# Calculated shear modulus, Poisson's ratio and volume per atom for crystals of the Cu3Au type

The table below lists the shear modulus, Poisson's ratio and volume per atom of 10 crystals of the Cu3Au type, all calculated with LDA in GPAW.

| crystal | shear modulus (GPa) | Poisson's ratio | volume per atom (Å³) |
|---|---|---|---|
| AlCo3 | 96.32 | 0.322 | 10.43 |
| Al3Co | 70.30 | 0.290 | 12.96 |
| TiRh3 | 150.70 | 0.269 | 13.46 |
| TaRh3 | 177.77 | 0.258 | 13.99 |
| Pd3Sn | 70.48 | 0.339 | 15.28 |
| LiAu3 | 38.95 | 0.376 | 15.64 |
| Cd3Ni | 34.59 | 0.364 | 16.29 |
| Zn3Sn | 6.81 | 0.457 | 16.64 |
| CdAu3 | 24.93 | 0.428 | 17.15 |
| Ag3Sn | 28.16 | 0.388 | 17.50 |

On the whole, crystals with a higher shear modulus have a lower Poisson's ratio, though the trend is not strict. Comparing AlCo3 and Al3Co shows an exception. The shear modulus is higher for AlCo3 (96.32 GPa) than for Al3Co (70.30 GPa). The Poisson's ratio, however, is higher for AlCo3 (0.322) than for Al3Co (0.290).

Of the crystals in the table, 3 contain tin. Their mean Poisson's ratio is 0.395, while that of the others is 0.330. Of all the entries, Zn3Sn comes out with the highest Poisson's ratio (0.457) and TaRh3 with the lowest Poisson's ratio (0.258).